I ran PBEsol calculations in the unnamed code for 11 point defects in crystals that contain titanium, and the table collects the resulting maximum gap near the Fermi level, defect formation energy and outward shift of the neighbours.

| crystal | crystal structure | defect | max. gap near the Fermi level (eV) | defect formation energy (eV) | mean outward shift of neighbours (Å) |
|---|---|---|---|---|---|
| HfTiPb2O6 | Pmm2 | Ti-on-Pb antisite, cell of 30 atoms | 2.02 | -1.171 | -0.08 |
| MgTiO3 | – | Ti-on-Mg antisite, sheet, cell of 30 atoms | 2.62 | 0.765 | -0.12 |
| TiSi2O6 | C222 | Si-on-Ti antisite, cell of 36 atoms | 4.11 | 0.808 | -0.16 |
| Ba2ZrTiO6 | Fm-3m | Ti-on-Zr antisite, cell of 40 atoms | 2.44 | 0.842 | -0.08 |
| Ba2TiSnO6 | Amm2 | O vacancy (next to 1 Sn and 1 Ti), cell of 39 atoms | 1.49 | 4.278 | -0.09 |
| Ti2ZnCdO6 | R3 | O vacancy (3-fold site), cell of 39 atoms | 1.39 | 4.690 | -0.08 |
| K2TiF6 | P-3m1 | F vacancy, cell of 26 atoms | 5.13 | 5.146 | 0.18 |
| ZrHf2TiO8 | Pm | O vacancy (next to 1 Hf and 2 Zr), cell of 23 atoms | 2.72 | 5.833 | 0.00 |
| TiO2 | I4_1/amd | Ti vacancy, cell of 29 atoms | 2.12 | 6.376 | 0.19 |
| SrTiO3 | Amm2 | Sr vacancy, cell of 39 atoms | 1.97 | 8.758 | 0.08 |
| Y2Ti2O7 | Fd-3m | Ti vacancy, cell of 43 atoms | 2.26 | 15.401 | 0.19 |

The defect formation energy and the outward shift of the neighbours largely move in step: the higher the one, the larger the other, as a rule. The rule does not hold for the Si-on-Ti antisite in TiSi2O6 compared with the Ti-on-Pb antisite in HfTiPb2O6. Its defect formation energy is higher (0.808 eV versus -1.171 eV), but its outward shift of the neighbours is smaller (-0.16 Å versus -0.08 Å).

These are neutral defects, with energies counted for atoms exchanged with the pure elements.